Lattice parameter a and density of crystals of space group Pmn2_1 that contain tellurium

For 9 crystals of space group Pmn2_1 that contain tellurium I calculated lattice parameter a and density with PET-OMAD-S. The runs were done in UPET, and the results are in the table. Mean atomic mass is fixed by composition and is listed for reference, not as a result.

| crystal | a (Å) | mean atomic mass (u) | density (g/cm³) |
|---|---|---|---|
| Cd2TeS | 4.341 | 96.12 | 5.494 |
| GaInTeS | 4.073 | 86.05 | 5.652 |
| ZnCdTe2 | 4.415 | 108.25 | 5.799 |
| Mg2ZnCdHg2Te6 | 4.529 | 116.10 | 5.851 |
| GaInTe2 | 4.283 | 109.94 | 6.592 |
| VSbTe4 | 3.611 | 113.85 | 7.032 |
| FeTeSe | 3.709 | 87.47 | 7.965 |
| RuTeSe | 3.898 | 102.55 | 8.385 |
| Ru2TeC | 2.990 | 85.44 | 9.355 |

The lattice parameter a of Mg2ZnCdHg2Te6 is the largest in the set (4.529 Å), and that of Ru2TeC is the smallest (2.990 Å). Lattice parameter a and density run against each other here: a larger lattice parameter a mostly comes with a lower density. Mg2ZnCdHg2Te6 and Cd2TeS do not fit the tendency. The lattice parameter a of Mg2ZnCdHg2Te6 is larger (4.529 Å against 4.341 Å), while its density is higher (5.851 g/cm³ against 5.494 g/cm³). 3 of the crystals contain cadmium. Their mean lattice parameter a is 4.428 Å, compared with 3.761 Å for the rest.